For 9 crystals that contain palladium, the Young's modulus and longitudinal speed of sound were calculated with PET-OMAD-S using UPET 0.3.1, and the results are collected in the table below. The column for the mean atomic mass is derived from the formula of each crystal rather than from the calculations. Calculations of this kind do not establish whether all of these crystals can be synthesised, and some of them exist only on paper.

<table>
<tr><th>crystal</th><th>Young's modulus (GPa)</th><th>mean atomic mass (u)</th><th>longitudinal speed of sound (km/s)</th></tr>
<tr><td>LaPd2Pb (P4/mmm)</td><td>40</td><td>140</td><td>3.12</td></tr>
<tr><td>NaScPd2 (P4/mmm)</td><td>57</td><td>70</td><td>3.49</td></tr>
<tr><td>PdTe (zinc blende)</td><td>16</td><td>117</td><td>3.50</td></tr>
<tr><td>CsRb3Pd2C4 (Cm)</td><td>35</td><td>65</td><td>3.53</td></tr>
<tr><td>CaPdTe (I4_1md)</td><td>48</td><td>91</td><td>3.78</td></tr>
<tr><td>InPd2Ge (Pmn2_1)</td><td>102</td><td>100</td><td>4.18</td></tr>
<tr><td>Zn2Pd3 (I4/mmm)</td><td>139</td><td>90</td><td>4.62</td></tr>
<tr><td>Ti4PdPt3Si3Sn (R3m)</td><td>170</td><td>91</td><td>5.29</td></tr>
<tr><td>ZrTiPd2Si4 (Pm)</td><td>103</td><td>58</td><td>5.50</td></tr>
</table>

- Of the crystals in the table, ZrTiPd2Si4 has the highest longitudinal speed of sound (5.50 km/s) and LaPd2Pb the lowest (3.12 km/s).
- In most cases, a higher Young's modulus is accompanied by a higher longitudinal speed of sound.
- Compared with PdTe, LaPd2Pb has the higher Young's modulus (40 GPa against 16 GPa) and nevertheless the lower longitudinal speed of sound (3.12 km/s against 3.50 km/s), contrary to the tendency.
- Another case of this kind concerns NaScPd2 and CsRb3Pd2C4. Of the two, NaScPd2 has the higher Young's modulus, 57 GPa as opposed to 35 GPa, whereas its longitudinal speed of sound is lower: 3.49 km/s against 3.53 km/s for CsRb3Pd2C4.
- Although the Young's modulus of InPd2Ge (102 GPa) is close to that of ZrTiPd2Si4 (103 GPa), the two differ markedly in longitudinal speed of sound, with 4.18 km/s and 5.50 km/s.